Here we look at 14 crystals that contain aluminium. For each one the table gives density and transverse speed of sound, calculated with PBEsol using VASP 6.6.1.

| crystal | density (g/cm³) | transverse speed of sound (km/s) |
|---|---|---|
| AlIn4As3P2 (C2) | 4.965 | 2.5 |
| Al3GaInSb5 (R3m) | 4.807 | 2.4 |
| ZrAl (P4/mmm) | 5.223 | 3.4 |
| InAlN2 (Pmc2_1) | 5.527 | 3.8 |
| AlIn2Bi3 (P3m1) | 6.821 | 1.5 |
| TiAlIrRu (F-43m) | 11.116 | 3.6 |
| Al3GaSbAs3 (Amm2) | 4.223 | 2.9 |
| Sc2AlInN4 (P3m1) | 4.421 | 3.4 |
| Al2GaBAs4 (Pmm2) | 4.426 | 3.3 |
| ZnAl2SiAs4 (I-42m) | 4.188 | 3.1 |
| CsAlF4 (I-4m2) | 3.409 | 1.4 |
| AlCuPt (Imm2) | 11.818 | 2.4 |
| Sc3Al2InN6 (Pmm2) | 5.087 | 5.3 |
| Sc3AlN4 (Imm2) | 3.649 | 4.5 |

For the transverse speed of sound, the two ends of the range are Sc3Al2InN6 and CsAlF4. Sc3Al2InN6 sits at the top with 5.3 km/s, and CsAlF4 sits at the bottom with 1.4 km/s. The density does not follow the transverse speed of sound in any obvious way. Neither one rises or falls with the other across the table. Averaged over the 3 crystals that contain scandium, the transverse speed of sound is 4.4 km/s. Averaged over all other crystals, it is 2.8 km/s.